## Crystals of space group P3m1: minimum direct gaps

The following table gives calculated minimum direct gaps for 18 crystals of space group P3m1. The calculations used mBJ and were carried out with VASP 6.6.1. All calculations start from structures previously relaxed with r2SCAN. The mean atomic mass is determined by the formula and is therefore independent of the method used.

| crystal | mean atomic mass (u) | minimum direct gap (eV) |
|---|---|---|
| Cd4Hg2Se5S | 106 | 0.98 |
| Cd3TeSe2 | 104 | 1.31 |
| Cd3Hg3SeS5 | 98 | 1.15 |
| MgCdTe2 | 98 | 2.25 |
| AlGaInSb3 | 96 | 0.49 |
| CdPbS2 | 96 | 2.75 |
| GaInAs2 | 84 | 0.58 |
| La2Lu2Y2O9 | 63 | 4.51 |
| La2LuY3O9 | 58 | 5.03 |
| LaYO3 | 55 | 5.04 |
| MgZn2CdS4 | 49 | 3.19 |
| ZnS | 49 | 3.76 |
| YScGaN3 | 41 | 2.63 |
| MgZn3O4 | 36 | 2.97 |
| Al2InBN4 | 29 | 1.91 |
| Al5BN6 | 19 | 5.18 |
| Al2BN3 | 18 | 5.50 |
| AlB2N3 | 15 | 5.70 |

Within the table, the minimum direct gap is largest for AlB2N3, at 5.70 eV, and smallest for AlGaInSb3, at 0.49 eV. In general, a higher mean atomic mass is accompanied by a smaller minimum direct gap, with some exceptions. One case that departs from this is La2Lu2Y2O9, whose mean atomic mass of 63 u exceeds the 29 u of Al2InBN4, while its minimum direct gap of 4.51 eV is larger than the 1.91 eV of Al2InBN4. La2LuY3O9 and YScGaN3 also do not follow the tendency. The mean atomic mass of La2LuY3O9 is 58 u and that of YScGaN3 is 41 u, so La2LuY3O9 has the higher mean atomic mass. Its minimum direct gap, however, is 5.03 eV, which is larger than the 2.63 eV of YScGaN3. Of the crystals listed, 3 contain indium. Their mean minimum direct gap is 0.99 eV, against 3.46 eV for the remainder.